This table gives effective electron mass and band gap for 11 crystals of three elements. None of these values are measured. They come from PBE+D3 calculations carried out in PySCF. Structural relaxation was done beforehand with PBEsol. No calculation was needed for the mean atomic mass, since it follows from the formula.

```json
[
  {"crystal": "Cs3KBr4", "structure": "Pm-3m", "electron mass (mₑ)": 0.39, "mean atomic mass (u)": 94.7, "band gap (eV)": 4.4},
  {"crystal": "CsK3Br4", "structure": "Pm-3m", "electron mass (mₑ)": 0.39, "mean atomic mass (u)": 71.2, "band gap (eV)": 4.2},
  {"crystal": "K4I3Cl", "structure": "Im-3m", "electron mass (mₑ)": 0.31, "mean atomic mass (u)": 71.6, "band gap (eV)": 3.6},
  {"crystal": "CsPbCl3", "structure": "cubic perovskite", "electron mass (mₑ)": 0.25, "mean atomic mass (u)": 89.3, "band gap (eV)": 1.9},
  {"crystal": "LiInS2", "structure": "R3m", "electron mass (mₑ)": 0.38, "mean atomic mass (u)": 46.5, "band gap (eV)": 1.8},
  {"crystal": "CsPbBr3", "structure": "cubic perovskite", "electron mass (mₑ)": 0.21, "mean atomic mass (u)": 116.0, "band gap (eV)": 1.7},
  {"crystal": "CsPbI3", "structure": "cubic perovskite", "electron mass (mₑ)": 0.15, "mean atomic mass (u)": 144.2, "band gap (eV)": 1.2},
  {"crystal": "Ga3BP4", "structure": "P-43m", "electron mass (mₑ)": 0.28, "mean atomic mass (u)": 43.0, "band gap (eV)": 1.2},
  {"crystal": "GaIn3P4", "structure": "P-43m", "electron mass (mₑ)": 0.07, "mean atomic mass (u)": 67.3, "band gap (eV)": 0.8},
  {"crystal": "Al2SbAs", "structure": "P-4m2", "electron mass (mₑ)": 0.15, "mean atomic mass (u)": 62.7, "band gap (eV)": 0.8},
  {"crystal": "GaB3P4", "structure": "P-43m", "electron mass (mₑ)": 0.24, "mean atomic mass (u)": 28.3, "band gap (eV)": 0.4}
]
```

For CsPbCl3 0.25 mₑ, CsPbBr3 0.21 mₑ, CsPbI3 0.15 mₑ, where one element moves down its group and the rest is unchanged, the effective electron mass decreases with each step. The effective electron mass and the band gap tend to go together in this table: a larger effective electron mass usually comes with a larger band gap. GaB3P4 and CsPbI3 go against this trend. GaB3P4 has the larger effective electron mass of the two (0.24 mₑ against 0.15 mₑ), yet its band gap (0.4 eV) is smaller than that of CsPbI3 (1.2 eV). The mean effective electron mass is 0.36 mₑ for the 3 crystals that contain potassium and 0.22 mₑ for all others.